The following table holds the density of states near the Fermi level and defect formation energy of 12 point defects in crystals that contain niobium. All values come from calculations with rVV10 in the unnamed code.

| crystal | crystal structure | defect | DOS within 0.4 eV of the Fermi level (states/eV per atom) | defect formation energy (eV) |
|---|---|---|---|---|
| NbMoS4 | P-6m2 | S-on-Nb antisite, +3% biaxial strain in the (0001) plane, cell of 24 atoms | 0.218 | 4.50 |
| NbWSe4 | P-6m2 | Nb vacancy, cell of 23 atoms | 0.295 | 3.66 |
| NbW2MoS8 | P-6m2 | S-on-W antisite, cell of 36 atoms | 0.298 | 5.64 |
| NbW3Se8 | P-6m2 | W-on-Se antisite (site 2 of 4), cell of 36 atoms | 0.342 | 5.22 |
| Nb2Sn2SeS7 | P3m1 | S-on-Sn antisite (site 2 of 2), cell of 36 atoms | 0.380 | 2.33 |
| NbWTeSe3 | P3m1 | Cu interstitial, cell of 25 atoms | 0.395 | 0.73 |
| NbVMo2S8 | P-6m2 | V interstitial, cell of 37 atoms | 0.397 | −0.92 |
| NbMoTe4 | P-6m2 | Nb vacancy, cell of 23 atoms | 0.411 | 2.18 |
| TiNb2PtS8 | P3m1 | Pt-on-S antisite (site 5 of 8), cell of 36 atoms | 0.430 | 2.14 |
| Zr2HfNbTe8 | C2/m | Te-on-Zr antisite, cell of 24 atoms | 0.448 | 3.61 |
| NbWSeS3 | Cm | Nb-on-W antisite (next to 3 S and 3 Se), cell of 24 atoms | 0.544 | −0.83 |
| NbFeS4 | P-6m2 | H interstitial, cell of 25 atoms | 0.657 | 1.47 |

In most cases a higher density of states near the Fermi level comes with a lower defect formation energy. The Te-on-Zr antisite in Zr2HfNbTe8 departs from this tendency. Its density of states near the Fermi level is higher than that of the Cu interstitial in NbWTeSe3 (0.448 states/eV per atom against 0.395 states/eV per atom), but its defect formation energy is higher (3.61 eV against 0.73 eV). The defect formation energy is highest for the S-on-W antisite in NbW2MoS8, at 5.64 eV, and lowest for the V interstitial in NbVMo2S8, at −0.92 eV. We treat all defects as neutral and compute their energies for atoms exchanged with the pure elements.